Point defects in crystals that contain magnesium: change in volume per atom and maximum atomic spin moment

Using VASP 6.6.1 at the PBEsol level, we obtain the change in volume per atom and maximum atomic spin moment for 13 point defects in crystals that contain magnesium. The table below summarizes them.

```
crystal,crystal structure,defect,change in volume (%),max. spin moment of an atom (μB)
MgCu2SiS4,Pmn2_1,"Sb-doped, cell of 32 atoms",3.244,0.13
Mg2OsH6,Fm-3m,"Na-doped, cell of 72 atoms",1.290,0.17
MgCd2S3,P3m1,"P-doped, cell of 24 atoms",0.696,0.25
MgTiO3,R-3,4.17% N,0.578,0.50
MgZn2O3,P3m1,"Cu-doped, cell of 24 atoms",-0.250,0.56
LiMgVO4,Cmcm,"Zn-doped, cell of 28 atoms",0.922,0.57
Mg3ZnO4,C2/m,"Cu-doped, cell of 32 atoms",-0.269,0.59
Mg3VN3,Cmcm,"S-doped, cell of 28 atoms",4.548,0.64
Y2MgS4,spinel,"Ti-doped, cell of 28 atoms",-2.778,0.70
MgZnO2,Cm,12.5% Ni,-0.289,1.54
Mg3Zn3Se4S2,P-4m2,8.33% Fe,-0.131,3.23
Mg3MnO4,Pm-3m,"Cu-doped, cell of 32 atoms",-1.378,4.23
MgMnO2,C2/m,"Fe-doped, cell of 32 atoms",-0.622,4.35
```

- Fe-doped MgMnO2 shows the largest maximum atomic spin moment in the table (4.35 μB), while Sb-doped MgCu2SiS4 shows the smallest (0.13 μB).
- The table shows a general tendency for the maximum atomic spin moment to drop as the change in volume per atom grows.
- Compare S-doped Mg3VN3 with P-doped MgCd2S3. The change in volume per atom of S-doped Mg3VN3 is larger (4.548 % against 0.696 %), while its maximum atomic spin moment is larger (0.64 μB against 0.25 μB).